For 13 crystals with the Heusler structure that contain nickel, the table gives the density, maximum zone-centre phonon frequency without LO shift and lattice parameter a as calculated with PET-OMAD-S in UPET. The column for mean atomic mass comes from the formula alone.

```
crystal	density (g/cm³)	mean atomic mass (u)	max. phonon at Γ, no LO shift (cm⁻¹)	a (Å)
VGaNi2	8.4	59.5	226	5.7230
AlGaNi2	7.5	53.5	302	5.7336
Al2NiCu	6.0	44.1	306	5.8055
TiGaNi2	7.9	58.7	250	5.8120
TiAlNi2	6.5	48.1	321	5.8281
LiAl2Ni	4.0	29.9	470	5.8390
AlNi2W	10.9	82.1	303	5.8503
ScGaNi2	7.3	58.0	274	5.9599
Al2NiMo	6.5	52.2	326	5.9724
HfAlNi2	9.8	80.7	283	6.0247
MgNi2Sn	7.6	65.1	288	6.0928
ZrInNi2	8.9	80.9	199	6.2311
LuNi2Sn	10.8	102.8	163	6.3164
```

Most crystals that have a higher maximum zone-centre phonon frequency without LO shift show a lower mean atomic mass. One departure is seen for AlNi2W, whose maximum zone-centre phonon frequency without LO shift of 303 cm⁻¹ is higher than the 250 cm⁻¹ of TiGaNi2, while its mean atomic mass of 82.1 u is higher than the 58.7 u of TiGaNi2. For maximum zone-centre phonon frequency without LO shift, the values run between 163 cm⁻¹ for LuNi2Sn and 470 cm⁻¹ for LiAl2Ni. On average, the maximum zone-centre phonon frequency without LO shift comes to 330 cm⁻¹ for the 7 crystals that contain aluminium and to 233 cm⁻¹ for the rest.